Table: minimum direct gaps for crystals of three elements

For 10 crystals of three elements we calculated the minimum direct gaps with SCAN in VASP, and the results are in the table below. The structures used here come from an earlier relaxation with PBE. Keep in mind that the mean atomic mass is worked out from the formula alone.

```
crystal,structure,mean atomic mass (u),minimum direct gap (eV)
SrMgCl4,P4/mmm,42.29,3.87
MgZnO2,Pmmn,30.42,2.62
LiBS2,R3m,20.47,1.46
Sc3GaN4,P6_3mc,32.58,1.28
ZnCdSe2,R3m,83.93,1.00
YSc2N3,Immm,36.81,0.97
CdHg2Te3,C2,149.40,0.94
Al6InSb7,R3m,80.65,0.91
AgBS2,R3m,45.70,0.88
Hf3TiSe8,P-4m2,101.26,0.32
```

On the whole, the mean atomic mass and the minimum direct gap move in opposite directions: a higher mean atomic mass tends to come with a smaller minimum direct gap. SrMgCl4 and LiBS2 do not follow this. The mean atomic mass of SrMgCl4 is higher (42.29 u versus 20.47 u), but its minimum direct gap of 3.87 eV is larger than the 1.46 eV of LiBS2. Of all crystals in the table, SrMgCl4 has the largest minimum direct gap (3.87 eV) and Hf3TiSe8 the smallest minimum direct gap (0.32 eV).